A table of calculated minimum direct gap, volume per atom and formation energy for crystals that contain lutetium

For 6 crystals that contain lutetium, the minimum direct gap, volume per atom and formation energy were computed at the PBEsol level with the unnamed code. The values are given in the table. The column for mean atomic mass followed from the composition alone and did not depend on the calculations.

| crystal | structure | mean atomic mass (u) | minimum direct gap (eV) | volume per atom (Å³) | formation energy (eV/atom) |
|---|---|---|---|---|---|
| Lu2SnTe | I-42d | 149 | 0.29 | 38.209 | -0.33 |
| Lu4S5O | C2 | 88 | 2.36 | 21.066 | -2.23 |
| Lu2Pb2O7 | C2/m | 80 | 1.12 | 16.546 | -2.00 |
| LuAgAs4O12 | P-1 | 43 | 0.77 | 14.036 | -1.38 |
| LaLuIn2O6 | I-42m | 64 | 2.19 | 13.300 | -2.35 |
| KLuZnH6 | P3m1 | 32 | 1.38 | 9.890 | -0.17 |

The calculations placed Lu2SnTe at the top of the range in volume per atom, with 38.209 Å³, and KLuZnH6 at the bottom, with 9.890 Å³. The volume per atom tended to rise with the mean atomic mass. The tendency did not hold for LaLuIn2O6 compared with LuAgAs4O12: with a higher mean atomic mass (64 u against 43 u), LaLuIn2O6 had a smaller volume per atom, 13.300 Å³ against 14.036 Å³.